Calculated maximum shift of a host atom, defect formation energy and density of states near the Fermi level of point defects in crystals that contain potassium

Here we consider 7 point defects in crystals that contain potassium and report their maximum shift of a host atom, defect formation energy and density of states near the Fermi level, which were calculated at the PBEsol level with the unnamed plane-wave code.

```
crystal	crystal structure	defect	max. shift of a host atom (Å)	defect formation energy (eV)	DOS within 0.4 eV of the Fermi level (states/eV per atom)
KHg2	Imma	K vacancy, cell of 23 atoms	0.1	1.278	0.5
KFeF3	I4/mcm	F vacancy (site 2 of 2), cell of 29 atoms	0.1	5.113	0.7
KFe2As2	I4/mmm	K vacancy, cell of 24 atoms	0.1	1.580	0.8
K2Mg3Ga3	R3m	Mg vacancy (next to 4 Ga, 4 K and 6 Mg), cell of 31 atoms	0.5	0.072	0.4
KLaTaFeO6	P4mm	O vacancy (site 2 of 4), cell of 29 atoms	0.4	4.439	0.3
K2AuBr4	P4/mmm	Br vacancy, cell of 27 atoms	0.4	1.185	0.3
KNi2Se2	I4/mmm	Ni vacancy, cell of 24 atoms	0.0	0.335	1.0
```

A higher density of states near the Fermi level generally goes along with a smaller maximum shift of a host atom in this set. Not every pair follows this pattern. Although the Mg vacancy in K2Mg3Ga3 has a higher density of states near the Fermi level than the O vacancy in KLaTaFeO6, 0.4 states/eV per atom versus 0.3 states/eV per atom, its maximum shift of a host atom of 0.5 Å is larger than that of the O vacancy in KLaTaFeO6, which is 0.4 Å. These energies describe neutral defects and are referred to the pure elements as the source and sink of atoms.